# Computed mean nearest-neighbour distance and band gap for crystals that contain scandium

This table collects PBEsol results for the mean nearest-neighbour distance and band gap of 10 crystals that contain scandium. I performed the calculations with VASP 6.6.1. The mean atomic mass is taken from the formula of each crystal and does not come from the computations.

| crystal | structure | mean atomic mass (u) | mean nearest-neighbour distance (Å) | band gap (eV) |
|---|---|---|---|---|
| Sc3Ni2Pt | P-3m1 | 75 | 2.711 | 0.0 |
| YScN2 | P-3m1 | 40 | 2.327 | 0.0 |
| Sc2CO | P-6m2 | 29 | 2.177 | 0.0 |
| ScAl2CNO | R-3m | 23 | 1.968 | 0.2 |
| Sc2CdSe4 | spinel | 74 | 2.634 | 0.3 |
| Sc2AlIn3N6 | Pmm2 | 45 | 2.200 | 0.9 |
| ScGaAsP | P3m1 | 55 | 2.433 | 1.0 |
| ScBiO3 | Pnma | 60 | 2.140 | 2.8 |
| LaScO3 | P6_3/mmc | 46 | 2.122 | 3.2 |
| YScO3 | R3 | 36 | 2.118 | 4.3 |

As a rule, though not without exceptions, the crystals with a larger mean nearest-neighbour distance are also those whose mean atomic mass is higher. Compare YScN2 and ScBiO3. The mean nearest-neighbour distance of YScN2 is larger (2.327 Å against 2.140 Å), but its mean atomic mass is lower (40 u against 60 u), contrary to the tendency.

I find a similar mean nearest-neighbour distance for ScBiO3 and YScO3, 2.140 Å against 2.118 Å, while the mean atomic mass separates them clearly, 60 u against 36 u. At the upper end of the mean nearest-neighbour distance values lies Sc3Ni2Pt with 2.711 Å. At the lower end lies ScAl2CNO with 1.968 Å.